For 8 crystals of space group C2/m, we calculate the band gaps with optB86b-vdW, running the calculations in VASP, and collect the results in the table below. The structures come from an earlier relaxation with PBE+D3(BJ). We take the mean atomic mass straight from each formula rather than from the calculations.

| crystal | mean atomic mass (u) | band gap (eV) |
|---|---|---|
| WMoS4 | 68.01 | 0.799 |
| ZrHfS4 | 66.33 | 0.707 |
| GeP | 51.80 | 0.319 |
| P2Se3 | 59.77 | 0.171 |
| P2S3 | 31.63 | 0.000 |
| YCBr | 60.27 | 0.000 |
| HfNbSe4 | 97.88 | 0.000 |
| HfTaSe4 | 112.55 | 0.000 |

The 3 crystals that contain sulfur have a mean band gap of 0.502 eV, while the others average 0.098 eV. The band gap and the mean atomic mass show no clear relation in this table.